VASP calculations at the PBE level gave the defect formation energy and maximum shift of a host atom of 9 point defects in crystals that contain nitrogen shown in the table.

```
crystal     crystal structure                                                                defect  defect formation energy (eV)  max. shift of a host atom (Å)
Ti2BrN2Cl                   –                            Br-on-Cl antisite, sheet, cell of 24 atoms                         0.359                           0.03
Al2Ga4P3N3               P3m1                             P vacancy (site 3 of 3), cell of 35 atoms                         1.653                           0.34
Sc2AlGaN4                 R3m                   N vacancy (next to 3 Al and 3 Ga), cell of 31 atoms                         2.203                           0.21
SrMg2N2                 P-3m1                                           N vacancy, cell of 29 atoms                         3.529                           0.11
YScGaN3                  P3m1  Ga vacancy, −3% biaxial strain in the (0001) plane, cell of 23 atoms                         5.649                           0.14
Ge3N4                   I-43d                                          Ge vacancy, cell of 27 atoms                         7.538                           0.10
Si3Ge3N8                   R3                                          Ge vacancy, cell of 27 atoms                         7.849                           0.15
ScAlN2                   R-3m                                          Sc vacancy, cell of 27 atoms                         8.232                           0.09
YSc5N6                   C2/m                            Sc vacancy (site 1 of 3), cell of 23 atoms                         9.003                           0.20
```

The maximum shift of a host atom is largest for the P vacancy in Al2Ga4P3N3 (0.34 Å) and smallest for the Br-on-Cl antisite in Ti2BrN2Cl (0.03 Å). The values show no clear connection between maximum shift of a host atom and defect formation energy. Averaged over the 3 crystals that contain gallium, the maximum shift of a host atom is 0.23 Å, compared with 0.11 Å for the remaining crystals.

The defect energies refer to neutral defects, with atoms exchanged with the pure elements.